**Crystals of two elements and their calculated elastic constant C44, transverse speed of sound and density**

For 16 crystals of two elements, we calculated the elastic constant C44, transverse speed of sound and density with PET-OMat-S, using UPET 0.3.1, and collect the results in the following table.

```
crystal,C44 (GPa),transverse speed of sound (km/s),density (g/cm³)
GeSb (rock salt),10.25,1.7,6.5
LaAg (CsCl type),18.68,1.6,7.3
ScIn3 (Cu3Au type),20.32,1.6,6.9
Au5Sb (R32),22.08,1.0,16.0
Co2Ag (CdI2 type),42.43,2.5,9.4
NbRu (P4/mmm),48.41,2.2,10.0
AlNi (R-3m),56.67,3.1,5.7
CoCu (R-3m),57.96,2.8,9.0
NiB (CsCl type),60.26,2.5,7.3
Si9Pb (I-4),62.30,3.8,3.5
Si7C (P-4m2),79.04,5.1,2.5
MgO (zinc blende),80.76,4.4,2.7
MnCu3 (P4/mmm),82.93,2.3,8.3
NbAs (I4_1md),92.92,3.3,7.8
SiC (P-6m2),109.20,7.9,3.0
NiW (P4/mmm),147.94,2.4,15.1
```

Looking down the table, one sees that the transverse speed of sound mostly follows the elastic constant C44: crystals with a higher elastic constant C44 usually have a higher transverse speed of sound. A comparison of NiW with Si9Pb runs against this tendency: NiW has a higher elastic constant C44 (147.94 GPa against 62.30 GPa), and yet its transverse speed of sound, 2.4 km/s, is lower than the 3.8 km/s of Si9Pb. For the 3 crystals that contain nickel, the mean elastic constant C44 comes to 88.29 GPa. The other crystals give a mean of 55.94 GPa. The elastic constant C44 is highest for NiW (147.94 GPa) and lowest for GeSb (10.25 GPa).